### Properties of crystals that contain boron: minimum direct gap and mean nearest-neighbour distance

Calculated values of minimum direct gap and mean nearest-neighbour distance are given below for 7 crystals that contain boron. All calculations were performed with BLYP in SIESTA.

```
crystal	structure	minimum direct gap (eV)	mean nearest-neighbour distance (Å)
B3PN2	Imm2	1.319	1.67
AlB2PN2	P3m1	1.462	1.68
Sc2BN3	P6_3mc	2.199	1.86
B6As	R-3m	2.435	1.82
Ca3LiMgB3N6	R-3m	2.607	1.75
Al2BN3	P6_3mc	4.423	1.75
BPO4	I-4	7.519	1.50
```

No consistent tendency links the minimum direct gap to the mean nearest-neighbour distance among the listed crystals. The minimum direct gap ranges from 1.319 eV for B3PN2 to 7.519 eV for BPO4.